### Density and mean nearest-neighbour distance across crystals that contain silicon

The table below lists the density and mean nearest-neighbour distance of 10 crystals that contain silicon, calculated with MACE-MPA-0 in MACE. Unlike the other columns, the mean atomic mass comes from the formula alone and not from the calculations.

| crystal | structure | density (g/cm³) | mean nearest-neighbour distance (Å) | mean atomic mass (u) |
|---|---|---|---|---|
| SnSiO4 | I4_1/a | 5.79 | 1.74 | 35.1 |
| LaOs2Si2 | I4/mmm | 10.51 | 2.59 | 115.1 |
| PdPt3Si2Ge2 | Pm | 11.69 | 2.48 | 111.6 |
| Si3Ge3N8 | Pm | 4.24 | 1.77 | 29.6 |
| SrAl2Si2 | P-3m1 | 2.91 | 2.66 | 39.6 |
| Nb3Pt4WSi4 | Pm | 12.48 | 2.47 | 112.9 |
| Ba3SiO5 | I4/mcm | 5.49 | 2.15 | 57.8 |
| HfSi2O6 | C222 | 3.57 | 1.66 | 36.7 |
| Lu2TaNbSi4O16 | P-4m2 | 6.17 | 1.73 | 41.3 |
| Si2GeC3 | P3m1 | 4.11 | 1.91 | 27.5 |

Sorting the table by mean atomic mass shows the density changing in the same direction in most cases, if not in all. Not every pair follows it, however. For SrAl2Si2 the mean atomic mass is 39.6 u and for Si3Ge3N8 it is 29.6 u, so SrAl2Si2 has the higher mean atomic mass, but its density of 2.91 g/cm³ is lower than the 4.24 g/cm³ found for Si3Ge3N8. The lower density of SrAl2Si2 follows from its atoms taking up more room than those of Si3Ge3N8, 22.55 Å³ against 11.58 Å³ per atom, which outweighs their greater mass. The highest density in the set belongs to Nb3Pt4WSi4 (12.48 g/cm³), and the lowest belongs to SrAl2Si2 (2.91 g/cm³).